Calculated values of volume per atom and density for 6 crystals of space group R-3m are collected in the table. The calculations used revPBE+D3(BJ) in VASP. The column of mean atomic mass follows from the formula alone.

\begin{tabular}{lrrr}
\hline
crystal & volume per atom (Å³) & mean atomic mass (u) & density (g/cm³) \\
\hline
S & 16.1 & 32.1 & 3.307 \\
SnO2 & 12.8 & 50.2 & 6.532 \\
CoPtO2 & 10.3 & 71.5 & 11.576 \\
As & 20.1 & 74.9 & 6.177 \\
Sb & 28.8 & 121.8 & 7.016 \\
BiTe & 31.1 & 168.3 & 8.980 \\
\hline
\end{tabular}

Of the crystals in the table, BiTe has the largest volume per atom, 31.1 Å³, and CoPtO2 the smallest volume per atom, 10.3 Å³. As a rule, a higher mean atomic mass goes with a larger volume per atom in this table. Compare CoPtO2 with S: CoPtO2 has the higher mean atomic mass, 71.5 u against 32.1 u, and still its volume per atom (10.3 Å³) is smaller than that of S (16.1 Å³).